The following values of minimum optical phonon frequency, effective hole mass and maximum zone-centre phonon frequency without LO shift for 8 crystals of space group Pmn2_1 are calculated, not measured. The calculations used PBEsol as implemented in GPAW.

| crystal | min. optical phonon at Γ (cm⁻¹) | hole mass (mₑ) | max. phonon at Γ, no LO shift (cm⁻¹) |
|---|---|---|---|
| LiGaSeS | 23.77 | 0.783 | 386.38 |
| FeSeS | 164.25 | 0.769 | 413.46 |
| GaInSeS | 44.03 | 0.397 | 316.30 |
| In2PBr | 35.26 | 0.381 | 320.71 |
| MgZnSe2 | 49.88 | 0.366 | 296.02 |
| CdPbSe2 | 31.98 | 0.350 | 166.82 |
| GaInTeS | 42.52 | 0.348 | 295.68 |
| HgGeSe2 | 30.55 | 0.269 | 253.00 |

In terms of effective hole mass, LiGaSeS comes top with 0.783 mₑ and HgGeSe2 bottom with 0.269 mₑ. There is a broad tendency for the effective hole mass and the maximum zone-centre phonon frequency without LO shift to rise together, with some exceptions. Compare LiGaSeS and FeSeS: the effective hole mass is larger for LiGaSeS (0.783 mₑ as opposed to 0.769 mₑ), yet the maximum zone-centre phonon frequency without LO shift of LiGaSeS is lower, at 386.38 cm⁻¹ against 413.46 cm⁻¹. A similar effective hole mass does not guarantee a similar maximum zone-centre phonon frequency without LO shift: CdPbSe2 and GaInTeS have an effective hole mass of 0.350 mₑ and 0.348 mₑ, but a maximum zone-centre phonon frequency without LO shift of 166.82 cm⁻¹ and 295.68 cm⁻¹. Crystals that contain sulfur, of which there are 4, have a mean effective hole mass of 0.574 mₑ. The rest average 0.342 mₑ.